For 7 crystals of space group Fm-3m, the density and volume per atom were calculated with LDA in VASP and are given below. Unlike the other columns, the mean atomic mass does not come from the calculations but from the formula.

```
crystal  mean atomic mass (u)  density (g/cm³)  volume per atom (Å³)
GaP3                    40.66             4.61                 14.66
GaAs3                   73.62             6.89                 17.74
GaSb3                  108.75             7.59                 23.79
In3As                  104.85             7.61                 22.87
InW2O6                  64.28             8.35                 12.79
Fe3Ge                   60.04             9.22                 10.81
Ta3Ru                  160.98            16.69                 16.02
```

A higher mean atomic mass mostly goes with a larger volume per atom. Ta3Ru has a higher mean atomic mass than In3As, 160.98 u against 104.85 u, but a smaller volume per atom, 16.02 Å³ against 22.87 Å³. This runs against the trend. In the series GaP3 14.66 Å³, GaAs3 17.74 Å³, GaSb3 23.79 Å³, one element moves down its group, and the volume per atom rises at each step. The volume per atom ranges from 10.81 Å³ for Fe3Ge to 23.79 Å³ for GaSb3.